### Crystals of space group C2/m that contain sulfur and their calculated band gaps

For 8 crystals of space group C2/m that contain sulfur, the band gaps given below were calculated at the HSE06 level using VASP. All calculations start from geometries previously relaxed with r2SCAN+D3(BJ). Mean atomic mass is included as a quantity fixed by the formula, independent of the calculations.

\begin{tabular}{lrr}
\hline
crystal & band gap (eV) & mean atomic mass (u) \\
\hline
ZrHfS4 & 1.728 & 66.33 \\
Hf2TiS6 & 1.288 & 66.36 \\
ZrSn3Se2S6 & 1.230 & 66.47 \\
Sb2S3 & 1.728 & 67.94 \\
Hf2SnS6 & 1.537 & 74.23 \\
HfSnSeS3 & 0.672 & 78.73 \\
HfSeS & 1.283 & 96.51 \\
HfTeS & 0.000 & 112.72 \\
\hline
\end{tabular}

As a rule, though not without exception, the crystals with a larger band gap show a lower mean atomic mass. The tendency does not hold for Sb2S3 compared with Hf2TiS6. Although the band gap of Sb2S3 is larger, 1.728 eV as opposed to 1.288 eV, its mean atomic mass of 67.94 u is higher than the 66.36 u of Hf2TiS6. The comparison of Hf2SnS6 with ZrSn3Se2S6 yields a further exception. Of the two, Hf2SnS6 has the larger band gap, 1.537 eV as opposed to 1.230 eV. Its mean atomic mass, however, is higher: 74.23 u for Hf2SnS6 against 66.47 u for ZrSn3Se2S6. A close agreement in band gap between Hf2TiS6 (1.288 eV) and HfSeS (1.283 eV) is not reflected in their mean atomic mass, which is 66.36 u for Hf2TiS6 and 96.51 u for HfSeS.